Table of minimum optical phonon frequency, mean nearest-neighbour distance, maximum zone-centre phonon frequency without LO shift and density for crystals of four elements

For each of the 15 crystals of four elements below, the minimum optical phonon frequency, mean nearest-neighbour distance, maximum zone-centre phonon frequency without LO shift and density were calculated with PET-OMat-S, using UPET 0.3.1.

| crystal | structure | min. optical phonon at Γ (cm⁻¹) | mean nearest-neighbour distance (Å) | max. phonon at Γ, no LO shift (cm⁻¹) | density (g/cm³) |
|---|---|---|---|---|---|
| TaVAsP | Imm2 | 165 | 2.4940 | 375.47 | 8.95 |
| TaNbMo2P4 | Imm2 | 156 | 2.4886 | 429.54 | 8.03 |
| Mn2CoNiP2 | P2_1/m | 139 | 2.2468 | 431.47 | 7.07 |
| MnFeNi5Pd | Pmm2 | 131 | 2.5104 | 269.91 | 8.98 |
| Mn6Ni2CN | P4/mmm | 100 | 2.0803 | 692.35 | 6.87 |
| YScIn2N4 | P4mm | 93 | 2.2736 | 594.10 | 6.62 |
| Hf6SiSnB | P-6 | 86 | 2.6684 | 510.98 | 11.87 |
| Na2LiCuS2 | P-6m2 | 82 | 2.5355 | 490.88 | 2.76 |
| LiZnAuSn | F-43m | 80 | 2.8712 | 246.23 | 8.84 |
| Al2InSbP2 | I-4m2 | 68 | 2.4951 | 378.86 | 3.82 |
| Hf4AlGeC2 | P-6m2 | 54 | 2.4400 | 585.29 | 10.63 |
| Al2In3Sb4N | R3m | 19 | 2.5880 | 473.55 | 5.02 |
| Hf2NbGeO8 | Pmm2 | −96 | 2.0083 | 688.39 | 8.05 |
| Ca2HfPbO6 | I4/m | −180 | 2.1587 | 746.50 | 6.76 |
| Sr2RuBiO6 | Fm-3m | −184 | 2.1935 | 702.55 | 6.44 |

Where the mean nearest-neighbour distance is larger, the maximum zone-centre phonon frequency without LO shift is usually lower, although the relation is not strict. Hf6SiSnB does not follow this pattern: its mean nearest-neighbour distance is larger than that of TaVAsP (2.6684 Å against 2.4940 Å), yet its maximum zone-centre phonon frequency without LO shift is higher (510.98 cm⁻¹ against 375.47 cm⁻¹). Another exception is Na2LiCuS2, whose mean nearest-neighbour distance of 2.5355 Å is larger than the 2.4886 Å of TaNbMo2P4, while its maximum zone-centre phonon frequency without LO shift of 490.88 cm⁻¹ is nonetheless higher than that of TaNbMo2P4, which is 429.54 cm⁻¹.

Where a phonon frequency is shown with a minus sign, it is imaginary, and the structure cannot be regarded as stable in this form.